Calculated electron affinity, ionisation energy and band gap for 16 films with (11-20) faces are tabulated here. Method: r2SCAN, program: unnamed code.

| crystal | crystal structure | film | electron affinity (eV) | ionisation energy (eV) | band gap (eV) |
|---|---|---|---|---|---|
| BN(11-20) | wurtzite | 5.1 Å | 2.3 | 6.828 | 4.6 |
| LaAlO3(11-20) | R-3c | 10.7 Å | 2.2 | 6.432 | 4.3 |
| LiAlO2(11-20) | R-3m | 14.0 Å | 1.8 | 6.059 | 4.3 |
| KCaCO3F(11-20) | P-6m2 | 10.3 Å | 1.3 | 5.997 | 4.7 |
| MgTe(11-20) | NiAs type | 10.5 Å | 4.0 | 5.614 | 1.7 |
| GaAs(11-20) | wurtzite | 12.0 Å | 3.8 | 5.265 | 1.5 |
| AlGaAsN(11-20) | P3m1 | 5.3 Å | 4.0 | 5.227 | 1.3 |
| AlInSbAs(11-20) | P3m1 | 13.0 Å | 4.0 | 5.141 | 1.1 |
| Si(11-20) | P6_3/mmc | 7.7 Å, H-capped | 3.1 | 5.059 | 1.9 |
| AlGa2InSb4(11-20) | R3m | 6.6 Å | 4.6 | 4.905 | 0.3 |
| CoAgO2(11-20) | R-3m | 5.7 Å | 4.2 | 4.771 | 0.6 |
| SiGe(11-20) | wurtzite | 9.9 Å, H-capped | 3.1 | 4.724 | 1.6 |
| LaY3O6(11-20) | P3m1 | 5.6 Å | 1.1 | 4.138 | 3.0 |
| BaMg2As2(11-20) | P-3m1 | 11.2 Å | 2.7 | 4.079 | 1.4 |
| Zr2TaSiC4(11-20) | P3m1 | 6.8 Å | 3.2 | 3.400 | 0.2 |
| Y2ScGaN4(11-20) | R3m | 8.2 Å | 2.1 | 3.193 | 1.1 |

The band gap ranges from 0.2 eV for Zr2TaSiC4(11-20) to 4.7 eV for KCaCO3F(11-20). In most cases a larger electron affinity comes with a smaller band gap. The comparison between MgTe(11-20) and Y2ScGaN4(11-20) breaks the pattern. The electron affinity is 4.0 eV for MgTe(11-20) and 2.1 eV for Y2ScGaN4(11-20), but the band gap of MgTe(11-20), 1.7 eV, is larger than the 1.1 eV found for Y2ScGaN4(11-20). A further exception: BN(11-20) has the larger electron affinity (2.3 eV against 1.1 eV), yet its band gap is larger than that of LaY3O6(11-20) (4.6 eV against 3.0 eV). Mean band gap: 3.4 eV for the 5 crystals that contain oxygen, 1.5 eV for the rest.